We calculated the density, density of states near the Fermi level and lattice parameter a of 6 crystals of space group Imm2 that contain carbon with optB88-vdW, using CP2K. The results are collected in the table. Unlike the other columns, the mean atomic mass followed directly from the formula.

```json
[
  {"crystal": "Ti2Mo2CN", "density (g/cm³)": 6.80, "DOS within 0.2 eV of the Fermi level (states/eV per atom)": 0.9, "a (Å)": 4.2161, "mean atomic mass (u)": 52},
  {"crystal": "Ti2WMoCN", "density (g/cm³)": 8.77, "DOS within 0.2 eV of the Fermi level (states/eV per atom)": 0.8, "a (Å)": 4.1946, "mean atomic mass (u)": 67},
  {"crystal": "Zr2NbCN2", "density (g/cm³)": 7.23, "DOS within 0.2 eV of the Fermi level (states/eV per atom)": 0.3, "a (Å)": 3.2457, "mean atomic mass (u)": 53},
  {"crystal": "Hf2NbCN2", "density (g/cm³)": 11.63, "DOS within 0.2 eV of the Fermi level (states/eV per atom)": 0.3, "a (Å)": 3.2046, "mean atomic mass (u)": 82},
  {"crystal": "Ti2NbCN2", "density (g/cm³)": 6.16, "DOS within 0.2 eV of the Fermi level (states/eV per atom)": 0.4, "a (Å)": 3.0735, "mean atomic mass (u)": 38},
  {"crystal": "SiC", "density (g/cm³)": 3.05, "DOS within 0.2 eV of the Fermi level (states/eV per atom)": 0.2, "a (Å)": 3.0286, "mean atomic mass (u)": 20}
]
```

As a tendency, a larger lattice parameter a went with a higher density of states near the Fermi level in this table. An exception to this was found in Zr2NbCN2 compared with Ti2NbCN2: 3.2457 Å against 3.0735 Å for the lattice parameter a, which is larger for Zr2NbCN2, but 0.3 states/eV per atom against 0.4 states/eV per atom for the density of states near the Fermi level, which is lower for Zr2NbCN2. The 3 crystals that contain titanium had a mean lattice parameter a of 3.8281 Å, the others one of 3.1596 Å. Along Ti2NbCN2 3.0735 Å, Zr2NbCN2 3.2457 Å, Hf2NbCN2 3.2046 Å, with one element stepping down its group, the lattice parameter a changed direction along the way.